**Calculated Debye temperature, Young's modulus and longitudinal speed of sound of crystals of space group Imm2**

We report the Debye temperature, Young's modulus and longitudinal speed of sound of 10 crystals of space group Imm2. Every value results from a calculation with GFN1-xTB in tblite.

| crystal | elastic Debye temperature (K) | Young's modulus (GPa) | longitudinal speed of sound (km/s) |
|---|---|---|---|
| SiGe2Sn3 | 217.82 | 55.31 | 4.2 |
| SiGeSn2 | 229.57 | 58.84 | 4.3 |
| Ga2InAs2P | 277.73 | 75.88 | 4.5 |
| Al2In3P5 | 321.59 | 77.70 | 5.4 |
| Ga3AsP2 | 337.65 | 89.00 | 5.2 |
| Si4Ge5Sn | 338.67 | 92.13 | 5.4 |
| Si5Sn | 417.79 | 101.76 | 6.7 |
| Al3AsP2 | 423.69 | 90.69 | 6.4 |
| Si8GeC | 542.88 | 130.97 | 8.0 |
| B3AsP2 | 838.43 | 311.31 | 9.4 |

The highest Young's modulus belongs to B3AsP2 (311.31 GPa) and the lowest Young's modulus to SiGe2Sn3 (55.31 GPa). The Young's modulus and the Debye temperature follow a common trend: where the Young's modulus is higher, the Debye temperature is usually higher too.

The trend does not hold for Si4Ge5Sn and Al3AsP2. Although the Young's modulus of Si4Ge5Sn is higher (92.13 GPa against 90.69 GPa), its Debye temperature is lower (338.67 K against 423.69 K). The series B3AsP2 311.31 GPa, Al3AsP2 90.69 GPa, Ga3AsP2 89.00 GPa differs in one element only, taken down a group, and shows a Young's modulus that falls throughout.